## Band gaps of crystals that contain tin

For 11 crystals that contain tin, the table gives the band gaps. These are calculated values, obtained with r2SCAN+D3(BJ) in GPAW. The mean atomic mass column is read off the formula of each crystal and was not calculated.

```
crystal          mean atomic mass (u)  band gap (eV)
NbSnSe4 (C2/m)                   87.9          0.000
CdSn5O6 (Pm)                     66.8          0.000
Mo3SnS8 (P-6m2)                  55.3          0.204
TiSnS4 (P3m1)                    49.1          0.716
SnSe2 (P6_3mc)                   92.2          0.778
ZrSn3S8 (C2/m)                   58.7          0.852
Sn3Se4S2 (P3m1)                  81.8          0.960
Pt2Sn2SeS7 (Cm)                  77.6          1.216
GeSn3S8 (P2/m)                   57.1          1.372
Pt2SnS6 (P-31m)                  77.9          1.433
SnCl4 (P-43m)                    52.1          3.431
```

For these crystals, the band gap does not rise or fall in any regular way with the mean atomic mass.